# Table of Fermi velocity, elastic constant C12 and elastic constant C44: crystals with the Heusler structure

The following table holds 14 crystals with the Heusler structure together with their Fermi velocity, elastic constant C12 and elastic constant C44, all calculated by me with PBEsol in Quantum ESPRESSO.

| crystal | mean Fermi velocity (×10⁵ m/s) | C12 (GPa) | C44 (GPa) |
|---|---|---|---|
| TaAlNi2 | 3.519 | 189.8 | 94.9 |
| TiNi2Sn | 3.136 | 165.4 | 78.6 |
| AlFe2Si | 3.257 | 154.7 | 152.9 |
| TiAlAu2 | 4.337 | 152.8 | 69.9 |
| HfGaAu2 | 8.005 | 152.2 | 35.6 |
| HfAlCu2 | 7.738 | 126.6 | 76.7 |
| ScInAu2 | 7.265 | 115.1 | 60.1 |
| MgNi2Sb | 6.265 | 113.2 | 75.0 |
| LiPd2Pb | 7.929 | 111.7 | 44.5 |
| YInPd2 | 6.654 | 103.8 | 43.6 |
| YInAg2 | 7.299 | 81.6 | 47.4 |
| CdAg2Pb | 11.815 | 74.2 | 9.0 |
| Li2TiAl | 3.418 | 44.9 | 76.7 |
| Li2MgPb | 8.533 | 28.0 | 40.7 |

In most cases, the crystal with the higher Fermi velocity has the lower elastic constant C44. Not every pair follows this. For HfAlCu2 the Fermi velocity is 7.738 ×10⁵ m/s and for YInPd2 it is 6.654 ×10⁵ m/s, so HfAlCu2 has the higher Fermi velocity, yet the elastic constant C44 of HfAlCu2, 76.7 GPa, is higher than that of YInPd2, 43.6 GPa. I find the highest Fermi velocity for CdAg2Pb (11.815 ×10⁵ m/s) and the lowest for TiNi2Sn (3.136 ×10⁵ m/s). Averaged over the 3 crystals that contain lead, the Fermi velocity is 9.426 ×10⁵ m/s. The remaining crystals average 5.536 ×10⁵ m/s.